Computed defect formation energy, outward shift of the neighbours and maximum shift of a host atom of selected point defects in crystals that contain molybdenum

Using MACE-MPA-0+D3(BJ) in MACE, I worked out the defect formation energy, outward shift of the neighbours and maximum shift of a host atom for 8 point defects in crystals that contain molybdenum, and these calculated values make up the table below.

```
crystal      crystal structure                                              defect  defect formation energy (eV)  mean outward shift of neighbours (Å)  max. shift of a host atom (Å)
WMoTeS3                   Imm2                  S-on-Te antisite, cell of 24 atoms                         -1.51                                  -0.1                            0.1
WMoSe2S2                    Pm    S-on-Se antisite (site 4 of 4), cell of 24 atoms                         -0.47                                   0.0                            0.0
Mo2TeSe3                Pmn2_1  Se-on-Mo antisite (next to 6 Se), cell of 24 atoms                          3.58                                   0.1                            0.5
WMoTeSe3                  P3m1                  Te-on-W antisite, cell of 24 atoms                          3.36                                   0.2                            0.4
WMoSeS3                   P3m1           S vacancy (site 2 of 6), cell of 35 atoms                          3.60                                   0.0                            0.0
Mo4Te2Se3S3                 Pm   Te-on-Se antisite (site 3 of 3), cell of 24 atoms                          0.72                                   0.0                            0.1
WMoSe4                   P-3m1                  Se-on-W antisite, cell of 36 atoms                          3.93                                   0.1                            0.2
Mo4TeSe7                  P3m1   Te-on-Mo antisite (site 4 of 4), cell of 48 atoms                          3.98                                   0.2                            0.4
```

The defect formation energy ranges from -1.51 eV for the S-on-Te antisite in WMoTeS3 up to 3.98 eV for the Te-on-Mo antisite in Mo4TeSe7. Crystals whose outward shift of the neighbours is larger mostly turn out to have a higher defect formation energy as well. The Te-on-W antisite in WMoTeSe3 and the S vacancy in WMoSeS3 are a case where the tendency fails, since the Te-on-W antisite in WMoTeSe3 has the larger outward shift of the neighbours (0.2 Å compared with 0.0 Å) but a defect formation energy that is lower (3.36 eV compared with 3.60 eV). The 4 crystals that contain sulfur have a mean defect formation energy of 0.58 eV, whereas the others have a mean of 3.71 eV.

The defect energies are for neutral defects, with atoms exchanged with the pure elements.